UPET was used to calculate shear modulus and formation energy at the PET-OMat-S level for 11 crystals of space group P-6m2 that contain iron, and the table reports the values obtained.

```
crystal    shear modulus (GPa)  formation energy (eV/atom)
Cr3Fe3Pb2                 52.1                      0.4808
CrFeC2                    88.5                      0.2570
Fe3GePb2                  36.3                      0.2154
CrFe3                     95.1                      0.1187
FeCo2Pd                   49.3                      0.0878
Fe5Ni                    116.4                      0.0532
Fe2TeSe                   16.5                      0.0503
NbMnFe4                   62.2                     −0.0186
Al9CdFeMo                 17.1                     −0.0580
CrFeB4                   196.7                     −0.2814
DyFePd4                   41.9                     −0.3708
```

In this set of crystals, shear modulus shows no clear dependence on formation energy. The highest formation energy in the table belongs to Cr3Fe3Pb2 (0.4808 eV/atom), the lowest to DyFePd4 (−0.3708 eV/atom).